I ran PBE calculations in VASP for 10 crystals that contain nitrogen, and the table gives the resulting bulk modulus, Young's modulus and mean nearest-neighbour distance. For clarity, the mean atomic mass is derived from the formula and is not a calculated result. These results say nothing about whether all the crystals can be made, and a number of them are purely hypothetical.

```json
[
  {"crystal": "InN (NiAs type)", "bulk modulus (GPa)": 148, "Young's modulus (GPa)": 93, "mean atomic mass (u)": 64, "mean nearest-neighbour distance (Å)": 2.38},
  {"crystal": "Li7Au2N3 (R-3m)", "bulk modulus (GPa)": 67, "Young's modulus (GPa)": 97, "mean atomic mass (u)": 40, "mean nearest-neighbour distance (Å)": 2.05},
  {"crystal": "Ca6SbAsN2 (Fm-3m)", "bulk modulus (GPa)": 59, "Young's modulus (GPa)": 118, "mean atomic mass (u)": 47, "mean nearest-neighbour distance (Å)": 2.61},
  {"crystal": "Sc2AlGaN4 (Pm)", "bulk modulus (GPa)": 150, "Young's modulus (GPa)": 161, "mean atomic mass (u)": 30, "mean nearest-neighbour distance (Å)": 1.97},
  {"crystal": "YScAlN3 (C2/c)", "bulk modulus (GPa)": 180, "Young's modulus (GPa)": 257, "mean atomic mass (u)": 34, "mean nearest-neighbour distance (Å)": 2.15},
  {"crystal": "Al2GaB3P3N3 (P31m)", "bulk modulus (GPa)": 161, "Young's modulus (GPa)": 281, "mean atomic mass (u)": 24, "mean nearest-neighbour distance (Å)": 1.78},
  {"crystal": "Sc5GaN6 (C2/m)", "bulk modulus (GPa)": 197, "Young's modulus (GPa)": 332, "mean atomic mass (u)": 32, "mean nearest-neighbour distance (Å)": 2.22},
  {"crystal": "ZrSi5N8 (R-3m)", "bulk modulus (GPa)": 239, "Young's modulus (GPa)": 422, "mean atomic mass (u)": 25, "mean nearest-neighbour distance (Å)": 1.85},
  {"crystal": "Ti4C3N (Pm-3m)", "bulk modulus (GPa)": 258, "Young's modulus (GPa)": 467, "mean atomic mass (u)": 30, "mean nearest-neighbour distance (Å)": 2.16},
  {"crystal": "TaN (NiAs type)", "bulk modulus (GPa)": 338, "Young's modulus (GPa)": 529, "mean atomic mass (u)": 97, "mean nearest-neighbour distance (Å)": 2.22}
]
```

As a rule, though not without exceptions, a higher bulk modulus goes together with a higher Young's modulus in this table. One departure from the trend: InN has a higher bulk modulus than Ca6SbAsN2 (148 GPa versus 59 GPa), while its Young's modulus is lower (93 GPa versus 118 GPa). The highest Young's modulus in the table belongs to TaN (529 GPa), and the lowest to InN (93 GPa).